The Young's modulus, maximum zone-centre phonon frequency without LO shift and Poisson's ratio listed here for 9 crystals of space group P3m1 are calculated values (PET-MAD-S 1.6, UPET).

| crystal | Young's modulus (GPa) | max. phonon at Γ, no LO shift (cm⁻¹) | Poisson's ratio |
|---|---|---|---|
| GeSn2Pb3 | 41.1 | 179.7 | 0.324 |
| MgHgTeSe | 31.8 | 283.1 | 0.368 |
| Ga5GePb2 | 41.6 | 285.8 | 0.359 |
| MgZnSe2 | 57.0 | 294.1 | 0.320 |
| MgCd7Se2S6 | 42.6 | 368.8 | 0.376 |
| BeGeAs2 | 114.7 | 524.7 | 0.217 |
| YGaN2 | 108.7 | 663.6 | 0.359 |
| Sc2AlGa3N6 | 347.4 | 741.5 | 0.257 |
| Ta2NbSiC4 | 231.9 | 788.6 | 0.318 |

The Poisson's ratio ranges from 0.217 for BeGeAs2 to 0.376 for MgCd7Se2S6. Sorting by Poisson's ratio roughly reverses the order by Young's modulus, with lower Young's moduli mostly among crystals of higher Poisson's ratio. The tendency fails for MgCd7Se2S6 compared with GeSn2Pb3. Its Poisson's ratio is higher (0.376 against 0.324), but its Young's modulus is higher (42.6 GPa against 41.1 GPa). For GeSn2Pb3, the Poisson's ratio is 0.324 and the Young's modulus is 41.1 GPa. For Ta2NbSiC4, they are 0.318 and 231.9 GPa. The Poisson's ratios nearly agree, while the Young's moduli do not. Crystals that contain selenium (3 in the table) average 0.355 in Poisson's ratio, while the others average 0.306.